Computed maximum atomic spin moment, degree of spin polarisation near the Fermi level and density of states near the Fermi level of crystals of four elements

We calculated the maximum atomic spin moment, degree of spin polarisation near the Fermi level and density of states near the Fermi level of 9 crystals of four elements with r2SCAN in VASP. The table gives the values. The crystal structures had been relaxed beforehand with PBE. The mean atomic mass was taken from the chemical formula and was not calculated.

| crystal | max. spin moment of an atom (μB) | degree of spin polarisation (%) | mean atomic mass (u) | DOS within 0.2 eV of the Fermi level (states/eV per atom) |
|---|---|---|---|---|
| MnCoPd3Pt3 (Pmm2) | 4.11 | 21.4 | 127.3 | 0.73 |
| MnFeNi4Pt2 (P-4m2) | 3.85 | 36.2 | 92.0 | 0.44 |
| SrFeSe2N (P4/mmm) | 2.05 | 45.9 | 63.1 | 0.38 |
| TiCrCN (R3m) | 2.54 | 46.2 | 31.5 | 0.36 |
| Mn2FeSnC (P4/mmm) | 2.87 | 51.1 | 59.3 | 0.75 |
| FeNi3PdPt3 (P-4m2) | 3.33 | 52.8 | 115.4 | 0.69 |
| NaScFe2O4 (P4/mmm) | 3.28 | 61.6 | 30.5 | 0.28 |
| Al2RuBiO6 (R3) | 0.81 | 100.0 | 46.0 | 0.40 |
| VAl2BiO6 (R3) | 1.90 | 100.0 | 41.0 | 0.45 |

The highest density of states near the Fermi level in the table was found for Mn2FeSnC (0.75 states/eV per atom), the lowest density of states near the Fermi level for NaScFe2O4 (0.28 states/eV per atom). Crystals with a higher density of states near the Fermi level mostly had a higher mean atomic mass as well.

Comparing VAl2BiO6 with SrFeSe2N went against the tendency: the density of states near the Fermi level of VAl2BiO6 was higher (0.45 states/eV per atom against 0.38 states/eV per atom), yet its mean atomic mass was lower (41.0 u against 63.1 u). Averaged over the 3 crystals that contain manganese, the density of states near the Fermi level was 0.64 states/eV per atom. For the other crystals, the mean was 0.43 states/eV per atom.